Below are 12 crystals of space group R3 with their formation energy, bulk modulus and longitudinal speed of sound. All values come from MACE-MPA-0 calculations run in MACE.

```
crystal	formation energy (eV/atom)	bulk modulus (GPa)	longitudinal speed of sound (km/s)
Hf3Si3N8	-1.183	158	5.9
AlInSn2O6	-1.861	139	5.7
MgZnCd2Sn4O12	-1.767	134	5.5
Zr4Te3SO4	-2.165	120	4.9
HfTiCd2O6	-2.501	111	4.9
Ni4P3S5	-0.342	104	6.3
Na2Li2TaNb3O12	-2.657	93	5.6
ScGaBi2O6	-2.090	91	4.3
Pd4Se5S3	-0.233	70	3.9
Na2NbBiO6	-1.927	67	4.6
Mg2TiGeS6	-0.926	62	5.3
CsKSnH6O6	-1.478	25	3.1
```

The bulk modulus and the longitudinal speed of sound tend to rise together: where the bulk modulus is higher, the longitudinal speed of sound is usually higher. MgZnCd2Sn4O12 goes against this tendency. Its bulk modulus is higher than that of Ni4P3S5 (134 GPa against 104 GPa), yet its longitudinal speed of sound is lower (5.5 km/s against 6.3 km/s). Hf3Si3N8 has the highest bulk modulus, at 158 GPa. CsKSnH6O6 has the lowest, at 25 GPa.